Calculated density and mean nearest-neighbour distance of elemental crystals

We calculated the density and mean nearest-neighbour distance of 10 elemental crystals using rev-vdW-DF2 as implemented in Quantum ESPRESSO. The table below collects the values.

```
crystal  structure  density (g/cm³)  mean nearest-neighbour distance (Å)
P             Pa-3            1.548                                1.922
C             Fmmm            2.283                                1.423
P           I4/mmm            3.297                                2.386
Si             hcp            3.170                                2.711
Sn           Pm-3m            6.761                                3.078
Te            Cmmm            6.565                                3.165
N         P6_3/mmc            1.059                                1.109
Si           Pm-3m            2.842                                2.541
Se          P3_221            5.121                                2.447
Se          P3_121            5.123                                2.448
```

- The density ranged from 1.059 g/cm³ for N to 6.761 g/cm³ for Sn.
- Broadly, the crystals with the higher densities were also those with the larger mean nearest-neighbour distances.
- A counterexample came from P (I4/mmm) and Si (Pm-3m): with 3.297 g/cm³ the density of P (I4/mmm) was higher than the 2.842 g/cm³ of Si (Pm-3m), but its mean nearest-neighbour distance of 2.386 Å was smaller than 2.541 Å.